**Minimum optical phonon frequency, maximum zone-centre phonon frequency without LO shift and lattice parameter a computed for a set of crystals of space group P2_13**

We ran SevenNet-l3i5 calculations in SevenNet 0.13.0 on 11 crystals of space group P2_13 and collected their minimum optical phonon frequency, maximum zone-centre phonon frequency without LO shift and lattice parameter a in the table below.

| crystal | min. optical phonon at Γ (cm⁻¹) | max. phonon at Γ, no LO shift (cm⁻¹) | a (Å) |
|---|---|---|---|
| NiSi | 119.2 | 329 | 4.51 |
| SnSeO | 70.2 | 364 | 5.95 |
| ZrSO | 116.2 | 538 | 5.77 |
| IrSi | 51.3 | 287 | 4.76 |
| ZrSeO | 112.6 | 526 | 5.89 |
| PtSi | 41.0 | 283 | 4.91 |
| CoSi | 175.3 | 409 | 4.43 |
| RuSi | 122.9 | 421 | 4.75 |
| FeSi | 139.3 | 385 | 4.45 |
| ZrSeS | -116.9 | 226 | 6.47 |
| GeSeO | -92.0 | 307 | 5.66 |

Of all the entries, ZrSO has the highest maximum zone-centre phonon frequency without LO shift, at 538 cm⁻¹, and ZrSeS has the lowest, at 226 cm⁻¹. There is a rough trend in the table: a higher maximum zone-centre phonon frequency without LO shift mostly comes with a higher minimum optical phonon frequency.

An exception to watch for is ZrSO. Its maximum zone-centre phonon frequency without LO shift of 538 cm⁻¹ is above the 409 cm⁻¹ of CoSi, and still its minimum optical phonon frequency (116.2 cm⁻¹) is lower than that of CoSi (175.3 cm⁻¹). ZrSeO and FeSi likewise do not follow the tendency. Although ZrSeO has the higher maximum zone-centre phonon frequency without LO shift of the two (526 cm⁻¹ versus 385 cm⁻¹), ZrSeO has a lower minimum optical phonon frequency, with 112.6 cm⁻¹ versus 139.3 cm⁻¹ for FeSi. If we take only the 4 crystals that contain oxygen, the maximum zone-centre phonon frequency without LO shift averages 434 cm⁻¹. Over the remaining crystals it averages 334 cm⁻¹.

Phonon frequencies below zero in this table are imaginary frequencies. They mean the structure is not stable in this form, so do not treat it as a finished result.